## Calculated lattice parameter a and Fermi velocity of crystals of space group R-3m

We ran revPBE calculations in SIESTA for 9 crystals of space group R-3m. The table shows the resulting lattice parameter a and Fermi velocity. The column with mean atomic mass needs no calculation. The formula fixes it.

```
crystal  a (Å)  mean Fermi velocity (×10⁵ m/s)  mean atomic mass (u)
AgPt      2.84                            8.03                151.48
NiPt      2.73                            3.20                126.89
HfTaC2    3.23                            7.39                 95.87
NiSn      3.20                            4.63                 88.70
ZrWN2     3.20                            5.88                 75.77
ZrTaC2    3.24                            7.25                 74.05
TiTaC2    3.13                            6.64                 63.21
ZrTiN2    3.16                            6.49                 41.78
Ca2N      3.62                            4.91                 31.39
```

Sorted by Fermi velocity, the crystals show no clear pattern in mean atomic mass. Crystals that contain tantalum (3 of them) average 7.09 ×10⁵ m/s in Fermi velocity, the rest 5.52 ×10⁵ m/s.